For this table we calculated the substitution energy and distance to the site's neighbours of 12 point defects in crystals that contain tellurium, using rVV10 as implemented in the unnamed code.

```
crystal	crystal structure	defect	substitution energy (eV)	mean distance to neighbours (Å)
VMoTe3S	P3m1	As-doped, cell of 24 atoms	0.6	2.48
Ga4Te3S	Cm	Zn-doped, cell of 32 atoms	0.4	2.61
In3Te4	R-3m	P-doped, cell of 28 atoms	1.0	2.61
WMoTe4	P-6m2	Sb-doped, cell of 24 atoms	1.1	2.80
Zn3In2Te6	P3m1	Hg-doped, cell of 33 atoms	0.5	2.88
TiTe2	CdI2 type	In-doped, cell of 27 atoms	2.1	2.98
Ge4TeSe2S	Pm	I-doped, cell of 32 atoms	0.5	3.06
Sb2Te3	R-3m	Y-doped, cell of 35 atoms	-3.0	3.12
GeSb2Te4	R3m	In-doped, cell of 28 atoms	-0.4	3.13
Sc2Ge2Te5	P-3m1	In-doped, cell of 36 atoms	-0.2	3.13
GeBiTe3	P-31m	Sn-doped, cell of 30 atoms	0.0	3.19
ScGeSbTe4	R3m	Sn-doped, cell of 28 atoms	-0.6	3.19
```

As a rule of thumb for this set, the higher the substitution energy, the smaller the distance to the site's neighbours, with some exceptions. The trend does not hold for In-doped TiTe2 and Zn-doped Ga4Te3S. In-doped TiTe2 has a higher substitution energy than Zn-doped Ga4Te3S (2.1 eV and 0.4 eV). Its distance to the site's neighbours of 2.98 Å is still larger than the 2.61 Å of Zn-doped Ga4Te3S. If you sort by substitution energy, In-doped TiTe2 comes out on top with 2.1 eV, while Y-doped Sb2Te3 sits at the bottom with -3.0 eV.

Defect energies are given for neutral defects, with atoms exchanged with the pure elements.